**Calculated substitution energy, change in volume per atom, distance to the site's neighbours and maximum gap near the Fermi level for cadmium-doped crystals that contain phosphorus**

Here 13 cadmium-doped crystals that contain phosphorus appear with their substitution energy, change in volume per atom, distance to the site's neighbours and maximum gap near the Fermi level, each computed with r2SCAN using VASP.

\begin{tabular}{lrrrrrr}
\hline
crystal & crystal structure & defect & substitution energy (eV) & change in volume (\%) & mean distance to neighbours (Å) & max. gap near the Fermi level (eV) \\
\hline
SnSbPS6 & R3 & Cd-doped, cell of 36 atoms & -0.8 & -1.6 & 2.73 & 0.57 \\
Ga2InAs2P & P3m1 & Cd-doped, cell of 24 atoms & 0.8 & -0.7 & 2.57 & 0.33 \\
In2AsP & P3m1 & Cd-doped, cell of 36 atoms & 1.0 & -0.2 & 2.60 & 0.56 \\
GaIn2P3 & P3m1 & Cd-doped, cell of 24 atoms & 1.1 & -0.3 & 2.52 & 0.85 \\
In4AsP3 & R3m & Cd-doped, cell of 32 atoms & 1.1 & -0.2 & 2.56 & 0.72 \\
Ga3InP4 & Amm2 & Cd-doped, cell of 32 atoms & 1.2 & -0.2 & 2.49 & 1.32 \\
AlInP2 & I-42d & Cd-doped, cell of 32 atoms & 1.4 & 0.0 & 2.57 & 1.99 \\
Ga5InP6 & P3m1 & Cd-doped, cell of 36 atoms & 1.4 & 1.1 & 2.52 & 1.17 \\
Ga2InP3 & P3m1 & Cd-doped, cell of 24 atoms & 1.5 & 1.7 & 2.53 & 1.29 \\
Al5As4P & R3m & Cd-doped, cell of 30 atoms & 1.8 & 1.3 & 2.60 & 1.43 \\
Al3As2P & Imm2 & Cd-doped, cell of 30 atoms & 1.9 & 1.4 & 2.58 & 1.75 \\
MgCuP & Pnma & Cd-doped, cell of 24 atoms & 2.0 & 4.4 & 2.60 & 0.23 \\
BPO4 & I-4 & Cd-doped, cell of 30 atoms & 6.1 & 15.9 & 2.11 & 5.84 \\
\hline
\end{tabular}

The table shows a tendency for the change in volume per atom to increase with the substitution energy. Cd-doped GaIn2P3 and Cd-doped In2AsP go against this tendency: Cd-doped GaIn2P3 has the higher substitution energy (1.1 eV against 1.0 eV), yet its change in volume per atom is smaller (-0.3 % against -0.2 %). Averaged over the 8 crystals that contain indium, the change in volume per atom is 0.2 %. The remaining crystals average 4.3 %.